Band gaps across crystals of three elements

Below are band gaps of 9 crystals of three elements. None of the values is measured. They were computed in VASP 6.6.1 with HSEsol. The geometries are PBEsol-relaxed. Mean atomic mass is derived from the formula. It is not an output of the calculations.

```
crystal,band gap (eV),mean atomic mass (u)
CdPb3S4 (R-3m),0.98,108
MgHg3S4 (Pm),1.16,94
WMoSe6 (P4mm),0.00,94
Al3BiAs2 (I-4m2),1.22,73
Ga3As2N (I-4m2),0.17,62
ZnPdP4 (Pc),1.05,49
ZnGeO2 (Pmc2_1),3.00,43
CaCu2O2 (I4_1/amd),2.68,40
ZrTiO4 (P-4m2),3.85,34
```

For band gap, ZrTiO4 leads with 3.85 eV. WMoSe6 comes last with 0.00 eV. The band gap and the mean atomic mass tend to move in opposite directions. Crystals with a larger band gap mostly have a lower mean atomic mass. MgHg3S4 goes against this trend. Its band gap is larger than that of Ga3As2N, 1.16 eV against 0.17 eV. Yet its mean atomic mass is higher, 94 u against 62 u. Mean band gap: 3.18 eV for the 3 crystals that contain oxygen, 0.76 eV for all others.